Listed below are the maximum zone-centre phonon frequency without LO shift, lattice parameter a and lattice parameter b of 7 crystals of space group P2_12_12 that contain oxygen, each of them calculated at the PBEsol level with VASP.

```
crystal   max. phonon at Γ, no LO shift (cm⁻¹)   a (Å)  b (Å)
NaAgH2O2                                3460.0  6.3943  6.780
HfTiO4                                   792.4  4.6928  5.062
HfGeO4                                   769.5  4.6365  5.007
NbAlO4                                   821.2  4.4917  4.936
ZrSiO4                                   801.4  4.5026  4.932
SnSiO4                                   794.2  4.3691  4.913
SiGeO4                                   840.0  4.1980  4.645
```

In this table, the lattice parameter a and the maximum zone-centre phonon frequency without LO shift do not appear to be related in any clear way. The highest maximum zone-centre phonon frequency without LO shift in the table is found for NaAgH2O2, namely 3460.0 cm⁻¹, and the lowest for HfGeO4, namely 769.5 cm⁻¹.